Computed minimum direct gap and mean nearest-neighbour distance for crystals of space group Cm that contain germanium

This table brings together 10 crystals of space group Cm that contain germanium and reports their minimum direct gap and mean nearest-neighbour distance, which we compute with LDA in CP2K.

```
crystal    minimum direct gap (eV)  mean nearest-neighbour distance (Å)
Si13Ge                       0.707                               2.3344
Si5Ge7                       0.252                               2.3673
Ga2SiGeO7                    3.420                               1.7138
SiGe3                        0.639                               2.3774
Zn7GeO8                      1.030                               1.9684
SiGe7                        0.408                               2.3950
GeSnTe2                      0.337                               2.8774
SiGe                         0.974                               2.3546
In2SiGeO7                    2.537                               1.7441
Si2Ge                        0.964                               2.3433
```

Ga2SiGeO7 has the largest minimum direct gap in the table, 3.420 eV, and Si5Ge7 the smallest, 0.252 eV. On the whole, the minimum direct gap falls as the mean nearest-neighbour distance rises: where the mean nearest-neighbour distance is larger, the minimum direct gap is mostly smaller. Compare SiGe7 with Si5Ge7: the mean nearest-neighbour distance of SiGe7, 2.3950 Å, exceeds that of Si5Ge7, 2.3673 Å, yet the minimum direct gap of SiGe7, 0.408 eV, is larger than the 0.252 eV of Si5Ge7. A further exception involves SiGe and Si13Ge. The mean nearest-neighbour distance of SiGe is larger than that of Si13Ge (2.3546 Å versus 2.3344 Å), but the minimum direct gap of SiGe, at 0.974 eV, is larger than the 0.707 eV of Si13Ge.